Calculated mean nearest-neighbour distance, density and formation energy for crystals that contain silver

What follows is a table of 15 crystals that contain silver. The mean nearest-neighbour distance, density and formation energy in it were calculated at the PBE level with GPAW 26.7.0. Unlike the other columns, the mean atomic mass is simply worked out from the formula. A word of caution: this kind of calculation says nothing about whether each crystal can actually be made, and some are known only on paper.

```
crystal             mean nearest-neighbour distance (Å)  density (g/cm³)  mean atomic mass (u)  formation energy (eV/atom)
NaAgBi2P4Se12 (P1)                                 2.34             4.78                    81                       -0.26
Ti2AlAgO6 (P4/mmm)                                 2.04             4.80                    33                       -1.93
ZnBe4Ag (F-43m)                                    2.36             5.52                    35                        0.01
AgSbS2 (R-3m)                                      2.78             5.66                    73                       -0.15
AlAgSn2O6 (P4/mmm)                                 2.15             6.07                    47                       -0.96
KAgMo2C2 (P-6m2)                                   2.32             6.37                    60                        0.49
AlCuAg (R3m)                                       2.63             7.21                    66                       -0.04
RbAgAu6S4 (Cm)                                     2.46             7.45                   125                       -0.12
Cu2AgSb (P3m1)                                     2.63             8.36                    89                        0.14
Cu7Ag2Sn2Sb (P3m1)                                 2.68             8.84                    85                        0.09
InCdAg2 (Pmm2)                                     2.98             9.18                   111                       -0.04
ZrAg5 (F-43m)                                      2.87             9.24                   105                        0.07
GaCuAg5Sn (Pmm2)                                   2.84             9.29                    99                        0.00
Ag2Pb (P6/mmm)                                     2.96            10.41                   141                        0.12
Ta2Ga3Ag3 (P-4m2)                                  2.80            10.85                   112                        0.25
```

The mean nearest-neighbour distance ranges from 2.04 Å for Ti2AlAgO6 up to 2.98 Å for InCdAg2. There is a general tendency for the mean nearest-neighbour distance to be larger when the density is higher, but it is a tendency, not a strict rule. For RbAgAu6S4 and AgSbS2, the density is 7.45 g/cm³ and 5.66 g/cm³, and the mean nearest-neighbour distance is 2.46 Å and 2.78 Å. Here the crystal with the higher density has the smaller mean nearest-neighbour distance, against the tendency.